The following table contains the band gaps of 12 crystals of two elements. These values were obtained by calculation with HSE06, run in VASP 6.6.1. These calculations were based on structures that had earlier been relaxed with PBE. Unlike the other columns, the mean atomic mass was taken from the formula rather than calculated.

```
crystal           mean atomic mass (u)  band gap (eV)
NdSe (rock salt)                 111.6            0.0
SiSn (Pmm2)                       73.4            0.4
SiGe (Pmm2)                       50.4            1.2
RhTe2 (Pa-3)                     119.4            0.0
InF3 (R-3c)                       43.0            6.1
Si5Ge (P2/m)                      35.5            1.1
MnTe (NiAs type)                  91.3            0.0
HoP (rock salt)                   98.0            0.0
SiC3 (P3m1)                       16.0            2.2
AgTe (NiAs type)                 117.7            0.0
Na2Se (P6_3/mmc)                  41.7            2.0
SnSe2 (Fd-3m)                     92.2            1.0
```

A lower mean atomic mass was usually found in the crystals whose band gap was larger. Compared with Si5Ge, InF3 had a larger band gap, 6.1 eV against 1.1 eV, and yet a higher mean atomic mass, 43.0 u against 35.5 u, contrary to the tendency. The 3 crystals that contain tellurium had a mean band gap of 0.0 eV, compared with 1.6 eV for the others.